### Calculated change in volume per atom and distance to the site's neighbours for point defects in crystals that contain arsenic

The table lists the change in volume per atom and distance to the site's neighbours of 12 point defects in crystals that contain arsenic, calculated with PET-OMat-S in UPET 0.3.1.

```
crystal     crystal structure                                             defect  change in volume (%)  mean distance to neighbours (Å)
Ga2AsP                     Cm                                             25% Si                -0.496                            2.398
AlAs                 wurtzite                                           12.5% Si                 0.029                            2.462
Al3GaAs2P2                 Cm                         Ge-doped, cell of 32 atoms                 0.102                            2.423
In2AsP                     Cm  25% Se, −1.5% biaxial strain in the (10-10) plane                 2.367                            2.745
BaAuAs               P6_3/mmc                         La-doped, cell of 24 atoms                -2.026                            3.416
LaNi2As2               P4/nmm                                           12.5% Si                -0.476                            2.342
B2AsN                    C2/m     12.5% O, +3% biaxial strain in the (010) plane                -0.155                            1.578
PtAs2                    Pa-3                                            3.12% S                -0.243                            2.484
Ga3In2As5                 R3m                                             20% Si                -1.409                            2.585
MoAs                   I4_1md   5.56% P, +0.5% biaxial strain in the (001) plane                -0.426                            2.483
LaAsTe                   Pnma                                             25% Se                 1.186                            2.599
GaTlAsP                  Pmm2                                             25% Si                 0.027                            2.400
```

Across the table, the change in volume per atom says little about the distance to the site's neighbours.